## Surface energy and mean nearest-neighbour distance for a set of films that contain selenium

Listed below are 8 films that contain selenium, each with its surface energy and mean nearest-neighbour distance, all calculated with CHGNet 0.3.0 as implemented in the chgnet package.

```
crystal,crystal structure,film,surface energy (J/m²),mean nearest-neighbour distance (Å)
NaCrSeS(11-20),R3m,5.5 Å,0.379,2.504
Zn2BeTeSe2(11-20),P3m1,8.0 Å,0.252,2.333
InCuSe2(110),I-42d,6.2 Å,0.179,2.428
SnSe(110),rock salt,6.3 Å,0.157,2.909
Mg5Te3Se2(100),C2/m,18.3 Å,0.145,2.779
Ge2TeSe(010),Cm,8.1 Å,0.128,2.687
ZnHgTeSe(11-20),R3m,8.8 Å,0.070,2.565
Cs2Se(001),Pnma,16.0 Å,0.055,3.525
```

A higher surface energy is, for the most part, accompanied by a smaller mean nearest-neighbour distance. SnSe(110) departs from this tendency. Its surface energy is higher than that of ZnHgTeSe(11-20) (0.157 J/m² against 0.070 J/m²), yet its mean nearest-neighbour distance is larger (2.909 Å against 2.565 Å).